Crystals that contain oxygen: minimum direct gaps

For 12 crystals that contain oxygen, the minimum direct gaps were calculated with rVV10 using Quantum ESPRESSO 7.5. The results are collected in the following table. The structures used here are those obtained from a relaxation with PBEsol. The mean atomic mass is not a product of the calculations. It is fixed by the chemical formula.

| crystal | minimum direct gap (eV) | mean atomic mass (u) |
|---|---|---|
| HfO2 (P4_2/mnm) | 4.07 | 70.16 |
| HfO2 (P2_1/c) | 4.22 | 70.16 |
| CaTiO3 (Amm2) | 2.85 | 27.19 |
| ZrO2 (Pca2_1) | 4.02 | 41.07 |
| PbTiO3 (Amm2) | 2.31 | 60.61 |
| NaSbO3 (R-3) | 2.87 | 38.55 |
| NaScO2 (I4_1/amd) | 3.52 | 24.99 |
| ScIn3O6 (R3) | 2.22 | 48.54 |
| Na2HgO2 (I4/mmm) | 1.76 | 55.71 |
| SiGeO4 (P2_1) | 3.95 | 27.45 |
| BaTiO3 (Amm2) | 2.52 | 46.64 |
| LaBiO3 (R3c) | 3.26 | 79.18 |

The largest minimum direct gap in the table belongs to HfO2 (P2_1/c), at 4.22 eV. The smallest belongs to Na2HgO2, at 1.76 eV. Within this set, the mean atomic mass shows no evident dependence on the minimum direct gap.